For 10 crystals of space group I4/mmm, the table reports the densities of states near the Fermi level. These are calculated values: VASP 6.6.1 was used with PBEsol+SOC throughout. Before these calculations, all structures were relaxed with a different method, r2SCAN. The column with the mean atomic mass is derived from the formula of each crystal rather than calculated.

| crystal | mean atomic mass (u) | DOS within 0.2 eV of the Fermi level (states/eV per atom) |
|---|---|---|
| Ti3Co4 | 54.19 | 1.2 |
| Al3Cu4 | 47.88 | 0.2 |
| Sc2Ga4FeGe2 | 63.32 | 0.4 |
| V3Pd2 | 73.13 | 0.9 |
| Sr2VO4 | 41.45 | 0.3 |
| WSi2 | 80.00 | 0.1 |
| VCu8 | 62.15 | 0.7 |
| VPb2O4 | 75.62 | 0.3 |
| LiPt8 | 174.18 | 1.0 |
| Ti3Ru4 | 78.27 | 1.1 |

The highest density of states near the Fermi level in the table belongs to Ti3Co4, at 1.2 states/eV per atom. The lowest belongs to WSi2, at 0.1 states/eV per atom. In this table, the density of states near the Fermi level and the mean atomic mass show no clear relation to each other.